Table of Drude plasma energy, density of states near the Fermi level and mean nearest-neighbour distance for crystals of space group P4mm that contain copper

The Drude plasma energy, density of states near the Fermi level and mean nearest-neighbour distance reported here for 9 crystals of space group P4mm that contain copper are calculated values. I obtained them with PBE, as implemented in VASP 6.6.1, and list them in the table. The mean atomic mass column requires no calculation, as it is determined by the formula of each crystal.

```
crystal,Drude plasma energy (eV),DOS within 0.2 eV of the Fermi level (states/eV per atom),mean nearest-neighbour distance (Å),mean atomic mass (u)
TiCoNiCu,3.02,0.44,2.4998,57.26
TiAlCoCu,4.05,0.73,2.5229,49.33
TaAlCoCu,4.52,0.65,2.5320,82.60
AlNiCuW,5.15,0.53,2.5410,83.27
TiAlNiCu,5.21,0.80,2.5444,49.27
CoNiCuPt,5.59,1.02,2.5450,94.06
TiCoCuPd,2.86,0.44,2.5488,69.19
NbAlNiCu,6.17,0.78,2.5529,60.53
TiTaCuRu,3.34,0.58,2.6608,98.36
```

In this set, the Drude plasma energy is highest for NbAlNiCu and lowest for TiCoCuPd, at 6.17 eV and 2.86 eV respectively. The Drude plasma energy and the density of states near the Fermi level broadly go together in this table. A higher Drude plasma energy usually comes with a higher density of states near the Fermi level.

The trend breaks down for AlNiCuW relative to TiAlCoCu. Its Drude plasma energy is higher, at 5.15 eV against 4.05 eV, but its density of states near the Fermi level is lower, at 0.53 states/eV per atom against 0.73 states/eV per atom. Although the Drude plasma energy is almost equal for AlNiCuW (5.15 eV) and TiAlNiCu (5.21 eV), the density of states near the Fermi level is 0.53 states/eV per atom for the former and 0.80 states/eV per atom for the latter.